### Calculated density and bulk modulus of crystals of space group Cm

The table lists the density and bulk modulus of 9 crystals of space group Cm, calculated with MACE-MPA-0 in MACE. The mean atomic mass is derived from the formula of each crystal and is not a calculated quantity.

| crystal | density (g/cm³) | bulk modulus (GPa) | mean atomic mass (u) |
|---|---|---|---|
| Ni3Sn3Bi | 9.20 | 91 | 105.88 |
| Co3Ni3As4P2 | 7.36 | 148 | 59.54 |
| HfIn2GeO7 | 6.12 | 111 | 53.89 |
| Al3In3Bi2SbAs3 | 5.43 | 41 | 99.16 |
| GaIn4Sb4As | 5.42 | 43 | 109.10 |
| Si4Sn5C3 | 5.16 | 72 | 61.83 |
| Sn4Se5S3 | 5.06 | 34 | 80.49 |
| Si3Sn2C5 | 5.03 | 178 | 38.17 |
| AlGa3SbAs3 | 4.84 | 59 | 72.83 |

The mean atomic mass is mostly lower where the bulk modulus is higher, though not in every case. The tendency does not hold for Ni3Sn3Bi and Sn4Se5S3. The bulk modulus of Ni3Sn3Bi is higher, 91 GPa against 34 GPa, but its mean atomic mass, 105.88 u, is higher than that of Sn4Se5S3, 80.49 u. The bulk modulus ranges from 34 GPa for Sn4Se5S3 to 178 GPa for Si3Sn2C5. Averaged over the 3 crystals that contain antimony, the bulk modulus is 48 GPa, against 106 GPa for the rest.